For 13 crystals that contain tin, the following table gives the band gap, Young's modulus and bulk modulus as calculated with PBEsol in the unnamed code.

```
crystal            band gap (eV)  Young's modulus (GPa)  bulk modulus (GPa)
SnC7 (P-43m)                 1.3                 494.34                 283
Si3Sn3N8 (Imm2)              1.5                 316.79                 224
Si4SnC5 (P3m1)               0.6                 361.27                 198
Ge3Sn3N8 (Imm2)              0.5                 290.74                 196
Si3GeSn2N8 (Cc)              2.0                 210.78                 171
CuAuPd4Sn2 (Pmmm)            0.0                 101.29                 162
Si3Sn3N8 (Cc)                1.4                 173.10                 153
Si6GeSn5N16 (P1)             1.7                 189.67                 148
PtSn (NiAs type)             0.0                 128.77                 147
SnSiO4 (F-43m)               3.0                  62.30                 110
InAu2Sn (P-6m2)              0.0                  62.60                  92
Ti2SnPbO6 (I4mm)             1.1                 101.59                  72
Zn2Sn2Sb3P (C2)              0.0                  68.43                  52
```

The table shows a general tendency for the bulk modulus to increase along with the Young's modulus, although not in every case. Si6GeSn5N16 and CuAuPd4Sn2 go against this tendency: Si6GeSn5N16 has the higher Young's modulus (189.67 GPa against 101.29 GPa), yet its bulk modulus is lower (148 GPa against 162 GPa). SnC7 has the highest bulk modulus in the table, 283 GPa, and Zn2Sn2Sb3P has the lowest, 52 GPa.